# Calculated mean nearest-neighbour distance and surface energy of films with (110) faces

11 films with (110) faces listed. Their mean nearest-neighbour distance and surface energy were calculated with PET-OMat-S+D3(BJ), run in UPET.

| crystal | crystal structure | film | mean nearest-neighbour distance (Å) | surface energy (J/m²) |
|---|---|---|---|---|
| RbBr(110) | CsCl type | 8.6 Å | 3.547 | 0.256 |
| RbCl(110) | CsCl type | 13.7 Å | 3.392 | 0.293 |
| TiSnS4(110) | Imma | 5.0 Å | 2.355 | 0.504 |
| ZnSe(110) | zinc blende | 8.0 Å | 2.414 | 0.538 |
| GaAs(110) | zinc blende | 4.1 Å | 2.422 | 0.679 |
| GaP(110) | zinc blende | 7.8 Å | 2.341 | 1.022 |
| ZnO(110) | zinc blende | 8.2 Å | 1.941 | 1.229 |
| RhSb3(110) | Im-3 | 16.3 Å | 2.589 | 1.286 |
| TiO2(110) | I4_1/amd | 4.0 Å | 1.837 | 1.742 |
| Si2N2O(110) | Cmc2_1 | 14.2 Å | 1.662 | 2.124 |
| CaB6(110) | Pm-3m | 11.7 Å | 1.844 | 3.186 |

Surface energy runs from 0.256 J/m² for RbBr(110) up to 3.186 J/m² for CaB6(110). Most crystals here follow one pattern. The larger the mean nearest-neighbour distance, the lower the surface energy. A few break it. RhSb3(110) is an exception with respect to TiSnS4(110). Its mean nearest-neighbour distance is larger (2.589 Å against 2.355 Å), but its surface energy is higher (1.286 J/m² against 0.504 J/m²). TiO2(110) and CaB6(110) have nearly the same mean nearest-neighbour distance (1.837 Å and 1.844 Å). Their surface energies differ clearly: 1.742 J/m² and 3.186 J/m².